**Results for arsenic-doped crystals that contain antimony: substitution energy and gap between filled and empty levels**

The following table contains calculated values of the substitution energy and gap between filled and empty levels for 9 arsenic-doped crystals that contain antimony. The calculations were performed in VASP with r2SCAN.

| crystal | crystal structure | defect | substitution energy (eV) | gap between filled and empty levels (eV) |
|---|---|---|---|---|
| Ag3SbS3 | R3c | As-doped, cell of 42 atoms | 0.30 | 1.17 |
| Al3Ga4Sb7 | Cm | As-doped, cell of 42 atoms | -0.58 | 0.99 |
| InCdSbTe | R3m | As-doped, cell of 28 atoms | -0.18 | 0.41 |
| AlGa3Sb4 | P3m1 | As-doped, cell of 32 atoms | -0.21 | 0.19 |
| GaIn2Sb3 | Imm2 | As-doped, cell of 30 atoms | -0.14 | 0.02 |
| CuSbS2 | Pnma | As-doped, cell of 32 atoms | 2.78 | 0.00 |
| Ga4SnSb2Te | I-42m | As-doped, cell of 32 atoms | 0.32 | 0.00 |
| Bi5Sb3 | R3m | As-doped, cell of 32 atoms | 0.08 | 0.00 |
| Sb4Te4SeS | P1 | As-doped, cell of 30 atoms | 0.58 | 0.00 |

As a rule, though not without exceptions, the crystals with the larger gap between filled and empty levels are those with the lower substitution energy. The tendency is not followed by As-doped Ag3SbS3 and As-doped AlGa3Sb4. Here As-doped Ag3SbS3 has the larger gap between filled and empty levels, 1.17 eV compared with 0.19 eV, while its substitution energy of 0.30 eV is higher than the value of -0.21 eV for As-doped AlGa3Sb4.

The defects are neutral, and their energies refer to atoms exchanged with the pure elements.